For 14 films that contain ruthenium, mean nearest-neighbour distance and surface energy were calculated with PBE, using GPAW 26.7.0. The results are collected below.

```
crystal         crystal structure    film  mean nearest-neighbour distance (Å)  surface energy (J/m²)
YRuBi(110)           half-Heusler   4.7 Å                                2.604                    0.8
Al3CoCuRu(010)               Amm2   6.2 Å                                2.512                    1.7
ZrRuN2(11-20)                R-3m   5.0 Å                                2.134                    2.8
Cu2Ru(001)                 I4/mmm  17.5 Å                                2.564                    1.6
NiRuSiGe(100)                P2_1  14.0 Å                                2.414                    1.5
FeRu(110)               CsCl type   6.3 Å                                2.519                    2.3
ZnRuB4(110)                  Pmm2   7.3 Å                                1.832                    0.9
Ru3Re(0001)              P6_3/mmc   6.5 Å                                2.596                    2.7
RhRu(001)                    C2/m   4.6 Å                                2.560                    2.5
Co2Ru(0001)             CdI2 type  18.7 Å                                2.511                    2.3
Al3Ru2(001)                I4/mmm   7.2 Å                                2.534                    1.3
TiRuSi(001)                  Pnma  10.9 Å                                2.454                    2.4
RuTeSe(100)                Pmn2_1   9.8 Å                                2.476                    1.1
TiTaRu2(110)               P4/mmm   6.6 Å                                2.660                    2.3
```

TiTaRu2(110) has the largest mean nearest-neighbour distance in the table (2.660 Å), and ZnRuB4(110) has the smallest mean nearest-neighbour distance (1.832 Å). The table shows no clear relation between surface energy and mean nearest-neighbour distance.